The mean nearest-neighbour distance and density of states near the Fermi level given below for 8 films with (100) faces were obtained from PBEsol calculations performed with the unnamed plane-wave code.

```
crystal,crystal structure,film,mean nearest-neighbour distance (Å),DOS within 0.2 eV of the Fermi level (states/eV per atom)
HfTi3(100),Imm2,9.0 Å,2.7871,1.121
SrRu2As2(100),I4/mmm,8.3 Å,2.5550,0.830
CoSbS(100),Pmn2_1,7.2 Å,2.2127,0.740
HfGe2(100),–,"8 Å, Ge at the surface",2.6242,0.688
Fe2SbAs3(100),–,"10 Å, Sb at the surface",2.3431,0.664
LaRhSi3(100),I4mm,6.4 Å,2.5108,0.419
ZrTi5N6(100),C2/m,12.8 Å,2.0755,0.418
VO2(100),P4_2/mnm,9.1 Å,1.8255,0.418
```

As a rule, though not in every case, the density of states near the Fermi level is higher for crystals whose mean nearest-neighbour distance is larger. The trend does not hold for LaRhSi3(100) and CoSbS(100). The mean nearest-neighbour distance is larger for LaRhSi3(100) (2.5108 Å) than for CoSbS(100) (2.2127 Å), but the density of states near the Fermi level of LaRhSi3(100), 0.419 states/eV per atom, is lower than the 0.740 states/eV per atom of CoSbS(100).